### Crystals of space group P312 that contain oxygen and their calculated mean nearest-neighbour distance, lattice parameter c and density

Calculations with PET-MAD-S 1.6 in UPET have given us the mean nearest-neighbour distance, lattice parameter c and density of 11 crystals of space group P312 that contain oxygen, which are set out in the table below. The column for mean atomic mass is derived from the formulas alone and required no calculation.

| crystal | mean nearest-neighbour distance (Å) | c (Å) | mean atomic mass (u) | density (g/cm³) |
|---|---|---|---|---|
| HfCdMoO6 | 1.9796 | 4.714 | 53.6 | 6.998 |
| PbSbAsO6 | 1.9480 | 5.475 | 55.5 | 6.683 |
| MoGePbO6 | 1.9741 | 5.345 | 52.4 | 6.459 |
| CdMoSnO6 | 1.9839 | 4.742 | 47.0 | 6.152 |
| CdMoSiO6 | 1.8553 | 4.791 | 36.9 | 5.490 |
| BaMoGeO6 | 1.9906 | 5.696 | 44.7 | 5.121 |
| LiNiIO6 | 1.9097 | 4.687 | 32.1 | 4.894 |
| SrMoGeO6 | 1.9696 | 5.323 | 39.1 | 4.880 |
| CaMoGeO6 | 1.9515 | 4.994 | 33.9 | 4.574 |
| CaTiMoO6 | 1.9670 | 4.978 | 31.1 | 4.114 |
| LiNiClO6 | 1.7491 | 4.623 | 21.9 | 3.856 |

As the density becomes higher, the mean atomic mass generally becomes higher as well, though a few crystals may depart from this pattern. The comparison between HfCdMoO6 and PbSbAsO6 runs the other way. Although the density of HfCdMoO6 is higher, at 6.998 g/cm³ against 6.683 g/cm³, its mean atomic mass is lower, at 53.6 u against 55.5 u.

Density is the mean atomic mass divided by the volume per atom, so PbSbAsO6 can have heavier atoms than HfCdMoO6 and still be less dense if they occupy enough space. This is the case here, with a volume per atom of 13.800 Å³ for PbSbAsO6 compared with 12.730 Å³ for HfCdMoO6. Among these crystals, HfCdMoO6 has the highest density, at 6.998 g/cm³, while LiNiClO6 has the lowest, at 3.856 g/cm³. Along CaMoGeO6 4.574 g/cm³, SrMoGeO6 4.880 g/cm³, BaMoGeO6 5.121 g/cm³, where only one element is replaced by the next one down its group, each step brings a rise in the density. Taking the mean density separately, we obtain 6.213 g/cm³ for the 3 crystals that contain cadmium and 5.073 g/cm³ for all others.